Computed Fermi velocity and lattice parameter c for crystals of space group R-3m that contain carbon

Using PBEsol as implemented in the unnamed plane-wave code, we computed the Fermi velocity and lattice parameter c of 10 crystals of space group R-3m that contain carbon. The table below summarizes these values.

\begin{tabular}{lrr}
\hline
crystal & mean Fermi velocity (×10⁵ m/s) & c (Å) \\
\hline
TaAlC2 & 7.58 & 14.9044 \\
NbAlC2 & 6.79 & 14.8645 \\
Ti2CN & 6.14 & 14.7363 \\
ZrTiC2 & 5.37 & 15.4965 \\
VAlC2 & 5.28 & 14.6026 \\
YNbC2 & 5.11 & 16.6321 \\
In2CO & 4.99 & 16.2691 \\
Nb2SiC & 4.86 & 19.5248 \\
Zr2C & 3.95 & 15.9898 \\
V2SiC & 2.88 & 18.9964 \\
\hline
\end{tabular}

The Fermi velocity ranges from 2.88 ×10⁵ m/s for V2SiC up to 7.58 ×10⁵ m/s for TaAlC2. In general, the Fermi velocity is lower where the lattice parameter c is larger, although the trend is not strict. An exception is TaAlC2: its lattice parameter c is larger than that of VAlC2 (14.9044 Å against 14.6026 Å), yet its Fermi velocity is higher (7.58 ×10⁵ m/s against 5.28 ×10⁵ m/s). In the series VAlC2 5.28 ×10⁵ m/s, NbAlC2 6.79 ×10⁵ m/s, TaAlC2 7.58 ×10⁵ m/s, where one element is replaced by the next one down its group, the Fermi velocity rises at each step. For the 3 crystals that contain aluminium, the mean Fermi velocity comes to 6.55 ×10⁵ m/s, against 4.76 ×10⁵ m/s for all others.